## Computed maximum zone-centre phonon frequency without LO shift, lattice parameter c and minimum optical phonon frequency for crystals of the CdI2 type

Here I report calculated maximum zone-centre phonon frequency without LO shift, lattice parameter c and minimum optical phonon frequency for 14 crystals of the CdI2 type. All values come from PBE calculations carried out in GPAW.

| crystal | max. phonon at Γ, no LO shift (cm⁻¹) | c (Å) | min. optical phonon at Γ (cm⁻¹) |
|---|---|---|---|
| Cu2Ir | 237.9 | 6.3949 | 86.28 |
| NbMo2 | 231.1 | 2.7903 | 197.08 |
| Nb2N | 528.0 | 4.8400 | 151.60 |
| Ti2O | 479.4 | 4.8120 | 160.47 |
| CaGe2 | 222.4 | 4.9879 | 141.64 |
| Co2Rh | 278.9 | 6.2619 | 104.28 |
| Al2Si | 286.5 | 6.7134 | 111.68 |
| Ta2N | 555.2 | 4.8833 | 98.58 |
| Al2Tl | 237.8 | 7.7014 | 17.43 |
| Co2Ag | 280.9 | 6.5466 | 66.31 |
| LiAg2 | 349.0 | 6.8978 | 51.91 |
| NaGe2 | 243.5 | 5.1092 | 103.84 |
| TaMo2 | 223.4 | 2.8098 | 160.64 |
| SrGe2 | 211.5 | 5.1966 | 110.43 |

Al2Tl shows the largest lattice parameter c in the table, 7.7014 Å, while NbMo2 shows the smallest, 2.7903 Å. In general, the minimum optical phonon frequency is lower where the lattice parameter c is larger, although the trend is not strict. Compare Al2Si and Ta2N. The lattice parameter c of Al2Si is larger (6.7134 Å against 4.8833 Å), but its minimum optical phonon frequency is higher (111.68 cm⁻¹ against 98.58 cm⁻¹), contrary to the tendency.